Using VASP 6.6.1 at the PBEsol level, the lattice parameter c and maximum atomic spin moment were obtained for 8 crystals of space group P6_3/mmc that contain tin. They are listed below.

```
crystal	c (Å)	max. spin moment of an atom (μB)
FeMoSn	5.3188	2.042
Mn2Sn	5.3693	2.952
MnCoSn	5.2513	2.934
Co2Sn	5.1300	0.886
MnFeSn	5.2607	2.720
Mn3Sn	4.2480	1.652
Fe3Sn	4.2529	2.210
MnNiSn	5.3561	3.127
```

The maximum atomic spin moment ranges from 0.886 μB for Co2Sn to 3.127 μB for MnNiSn. The lattice parameter c and the maximum atomic spin moment tend to rise together. FeMoSn and MnCoSn go against this: FeMoSn has the larger lattice parameter c (5.3188 Å against 5.2513 Å), yet its maximum atomic spin moment is smaller (2.042 μB against 2.934 μB). Splitting the table, the 5 crystals that contain manganese average 2.677 μB in maximum atomic spin moment, while the others average 1.713 μB. FeMoSn (5.3188 Å) and MnNiSn (5.3561 Å) are close in lattice parameter c. Their maximum atomic spin moments, 2.042 μB and 3.127 μB, are not.